We collect here the outward shift of the neighbours and defect formation energy of 10 point defects in crystals that contain zinc. Each value was computed with MACE-MPA-0 using MACE 0.3.16.

| crystal | crystal structure | defect | mean outward shift of neighbours (Å) | defect formation energy (eV) |
|---|---|---|---|---|
| Mg2Zn3S5 | R3m | S vacancy (site 5 of 5), cell of 29 atoms | -0.37 | 4.01 |
| ZnO | P4_2/mnm | O vacancy, cell of 31 atoms | -0.23 | 1.11 |
| Ta2Zn3O8 | C2/c | O vacancy (site 4 of 4), cell of 25 atoms | -0.11 | 5.50 |
| Mg5Zn2O7 | C2/m | O vacancy (next to 4 Mg and 2 Zn), cell of 55 atoms | -0.03 | 5.90 |
| Mg2ZnO3 | C2/m | O vacancy (next to 6 Mg), −1% biaxial strain in the (11-20) plane, cell of 23 atoms | 0.01 | 7.41 |
| ZnCuO2 | P3m1 | Zn-on-Cu antisite (site 3 of 3), cell of 48 atoms | 0.02 | -1.83 |
| Zn3Cd2S5 | R3m | Zn vacancy (site 2 of 3), cell of 29 atoms | 0.08 | 3.62 |
| MgZnGe2O6 | R3 | Zn-on-Ge antisite (site 1 of 2), cell of 40 atoms | 0.13 | 3.58 |
| K4ZnP2 | R-3m | Zn-on-P antisite, cell of 28 atoms | 0.14 | 2.34 |
| MgZn2O3 | P3m1 | Mg vacancy (site 2 of 2), cell of 35 atoms | 0.27 | 6.90 |

The O vacancy in Mg2ZnO3 shows the highest defect formation energy in the table, with 7.41 eV. The Zn-on-Cu antisite in ZnCuO2 lies at the other end, with -1.83 eV. The table shows no clear relation between the outward shift of the neighbours and the defect formation energy. All defects considered here carry no charge. Atoms are exchanged with the pure elements in computing their energies.